Below are mean nearest-neighbour distance and ionisation energy for 8 single layers, as obtained from calculations with PBE in VASP.

| crystal | mean nearest-neighbour distance (Å) | ionisation energy (eV) |
|---|---|---|
| Ge6Pb2Se5S3 | 2.5486 | 4.8 |
| PbBr2 | 3.0800 | 7.0 |
| P | 2.2211 | 5.0 |
| ScBiS3 | 2.5640 | 6.5 |
| InBiBr6 | 2.7529 | 7.2 |
| VReMo2S8 | 2.3747 | 5.7 |
| GdYBr6 | 2.8193 | 7.5 |
| HgSnBr6 | 2.6875 | 7.1 |

A higher ionisation energy mostly goes with a larger mean nearest-neighbour distance in this table. Compared with PbBr2, InBiBr6 has a higher ionisation energy (7.2 eV against 7.0 eV) but a smaller mean nearest-neighbour distance (2.7529 Å against 3.0800 Å), contrary to the tendency. Separating the 4 crystals that contain bromine from the others gives mean ionisation energies of 7.2 eV and 5.5 eV, respectively. GdYBr6 has the highest ionisation energy, at 7.5 eV. Ge6Pb2Se5S3 has the lowest, at 4.8 eV.